Table of net spin moment per atom and formation energy for crystals that contain chromium

Below are 9 crystals that contain chromium. For each one, VASP calculations at the rev-vdW-DF2 level give the net spin moment per atom and formation energy shown.

```json
[
  {"crystal": "VCrTe4 (P-6m2)", "net moment per atom (μB)": 0.141, "formation energy (eV/atom)": -0.181},
  {"crystal": "CrTl2Fe3Se4 (P-4m2)", "net moment per atom (μB)": 0.298, "formation energy (eV/atom)": -0.193},
  {"crystal": "CrPSe3 (C2/m)", "net moment per atom (μB)": 0.555, "formation energy (eV/atom)": -0.234},
  {"crystal": "CrPtSe4 (P-3m1)", "net moment per atom (μB)": 0.399, "formation energy (eV/atom)": -0.404},
  {"crystal": "CrSe2 (Fd-3m)", "net moment per atom (μB)": 0.732, "formation energy (eV/atom)": -0.412},
  {"crystal": "VCrAs2Cl2 (P-6m2)", "net moment per atom (μB)": 0.071, "formation energy (eV/atom)": -0.445},
  {"crystal": "Cr3CoS4Br4 (Amm2)", "net moment per atom (μB)": 0.750, "formation energy (eV/atom)": -0.806},
  {"crystal": "Cr4S3Cl4O (Pmm2)", "net moment per atom (μB)": 1.000, "formation energy (eV/atom)": -1.079},
  {"crystal": "Cr3InCl4O4 (Fmm2)", "net moment per atom (μB)": 0.750, "formation energy (eV/atom)": -1.649}
]
```

The formation energy ranges from -1.649 eV/atom for Cr3InCl4O4 up to -0.181 eV/atom for VCrTe4. As the formation energy rises, the net spin moment per atom tends to fall.

The tendency breaks for CrPSe3 and VCrAs2Cl2. With -0.234 eV/atom against -0.445 eV/atom, the formation energy of CrPSe3 is higher, yet its net spin moment per atom (0.555 μB) is larger than that of VCrAs2Cl2 (0.071 μB). The 3 crystals that contain chlorine have a mean formation energy of -1.058 eV/atom. The others average -0.372 eV/atom.